Calculated degree of spin polarisation near the Fermi level, maximum atomic spin moment and volume per atom for crystals of space group Pmm2

Each row is one of 9 crystals of space group Pmm2. The columns give the degree of spin polarisation near the Fermi level, maximum atomic spin moment and volume per atom. These are calculated values, obtained with PBE in GPAW 26.7.0.

```
crystal    degree of spin polarisation (%)  max. spin moment of an atom (μB)  volume per atom (Å³)
Zr3Hf4Mn                                10                             3.273                21.756
FeCoPd2                                 68                             2.950                13.655
FeCoCuAu                                46                             2.856                13.439
Fe3Cu5                                  50                             2.602                12.018
FeCo7                                   65                             2.466                11.028
Co2NiCu                                 69                             1.718                11.210
TiHClO                                  13                             0.972                12.998
ZrCo6Mo                                 36                             0.769                12.355
Ti3Al3Ru2                                3                             0.209                15.089
```

The volume per atom is largest for Zr3Hf4Mn and smallest for FeCo7. The values are 21.756 Å³ and 11.028 Å³. Sorting by degree of spin polarisation near the Fermi level roughly reverses the order by volume per atom. Crystals with a higher degree of spin polarisation near the Fermi level mostly have a smaller volume per atom.

Compare FeCoPd2 and ZrCo6Mo. FeCoPd2 has the higher degree of spin polarisation near the Fermi level, 68 % against 36 %. But its volume per atom is larger, 13.655 Å³ against 12.355 Å³. Of the crystals listed, 5 contain cobalt. On average their volume per atom is 12.337 Å³. The other crystals average 15.465 Å³.